## Computed volume per atom and bulk modulus for a set of crystals that contain scandium

For 10 crystals that contain scandium we collect here the volume per atom and bulk modulus, obtained from calculations with PET-OMat-S in UPET. The mean atomic mass is not a result of the calculations. It follows directly from the chemical formula.

```json
[
  {"crystal": "Sc2GaN3 (Immm)", "mean atomic mass (u)": 34, "volume per atom (Å³)": 11.03, "bulk modulus (GPa)": 194},
  {"crystal": "Sc2ZrN3 (Immm)", "mean atomic mass (u)": 37, "volume per atom (Å³)": 11.71, "bulk modulus (GPa)": 209},
  {"crystal": "Sc3Al3Ga2In3BN12 (P3)", "mean atomic mass (u)": 37, "volume per atom (Å³)": 12.56, "bulk modulus (GPa)": 153},
  {"crystal": "Sc2AlGaN4 (Pm)", "mean atomic mass (u)": 30, "volume per atom (Å³)": 12.76, "bulk modulus (GPa)": 149},
  {"crystal": "Sc3Al3GaIn4BN12 (P3)", "mean atomic mass (u)": 38, "volume per atom (Å³)": 12.87, "bulk modulus (GPa)": 150},
  {"crystal": "ScRu (CsCl type)", "mean atomic mass (u)": 73, "volume per atom (Å³)": 16.56, "bulk modulus (GPa)": 137},
  {"crystal": "ScCu (CsCl type)", "mean atomic mass (u)": 54, "volume per atom (Å³)": 17.17, "bulk modulus (GPa)": 86},
  {"crystal": "Sc2AlRu (P4/mmm)", "mean atomic mass (u)": 54, "volume per atom (Å³)": 17.85, "bulk modulus (GPa)": 105},
  {"crystal": "ScNbGe2 (Pmn2_1)", "mean atomic mass (u)": 71, "volume per atom (Å³)": 17.96, "bulk modulus (GPa)": 116},
  {"crystal": "Sc4AlInOs2 (Pmmm)", "mean atomic mass (u)": 88, "volume per atom (Å³)": 18.93, "bulk modulus (GPa)": 100}
]
```

As a rule, crystals with a larger volume per atom tend to have a lower bulk modulus, though the tendency is not strict. The tendency breaks down for ScNbGe2 and ScCu: ScNbGe2 has the larger volume per atom of the two (17.96 Å³ against 17.17 Å³), yet its bulk modulus (116 GPa) is higher than that of ScCu (86 GPa). A useful split is between the 5 crystals that contain nitrogen and the others. The mean bulk modulus is 171 GPa for the former and 109 GPa for the latter. The bulk modulus spans a range from 86 GPa for ScCu to 209 GPa for Sc2ZrN3.